# Values of minimum direct gap and lattice parameter c in crystals of space group P-1

For 7 crystals of space group P-1, the minimum direct gap and lattice parameter c were calculated with rev-vdW-DF2 in Quantum ESPRESSO 7.5 and are given below.

```
crystal     minimum direct gap (eV)  c (Å)
SnPb5O8                        2.44  8.373
PCl2                           2.33  6.454
GePb5O8                        2.23  8.049
SiPb5O8                        2.12  8.044
PBr2                           1.89  6.781
SbI3Cl8                        0.83  7.689
Hf4TiSnS12                     0.32  9.518
```

Sorting by minimum direct gap leaves the lattice parameter c without a recognizable pattern. Replacing one element by the next one down its group raises the lattice parameter c each time: SiPb5O8 8.044 Å, GePb5O8 8.049 Å, SnPb5O8 8.373 Å. The largest lattice parameter c belongs to Hf4TiSnS12 and the smallest lattice parameter c to PCl2.